### Crystals of space group P-62m that contain nickel, calculated lattice parameter a and formation energy

For 9 crystals of space group P-62m that contain nickel, the lattice parameter a and formation energy were calculated with SevenNet-l3i5. The calculations were run in SevenNet, and the results are collected in the table. The mean atomic mass is derived from the formula of each crystal rather than calculated.

| crystal | a (Å) | mean atomic mass (u) | formation energy (eV/atom) |
|---|---|---|---|
| Zr6In2Ni | 8.218 | 93 | −0.29 |
| Zr6Ga2Ni | 7.842 | 83 | −0.42 |
| NiPdGe | 6.322 | 79 | −0.43 |
| Co2NiPtP2 | 6.165 | 72 | −0.38 |
| ZrNiP | 6.290 | 60 | −1.10 |
| Co2NiPdP2 | 6.121 | 57 | −0.36 |
| Co2NiRhP2 | 6.088 | 57 | −0.51 |
| Ni2P | 5.898 | 49 | −0.51 |
| Ni6Si2B | 6.125 | 47 | −0.50 |

The lattice parameter a of Zr6In2Ni, 8.218 Å, is the largest value in the table. At the other end, 5.898 Å is obtained for Ni2P. Crystals with a larger lattice parameter a tend to have a higher mean atomic mass as well. Ni6Si2B and Co2NiRhP2 go against this. Although the lattice parameter a of Ni6Si2B (6.125 Å) is larger than that of Co2NiRhP2 (6.088 Å), a lower mean atomic mass is obtained for Ni6Si2B: 47 u against 57 u.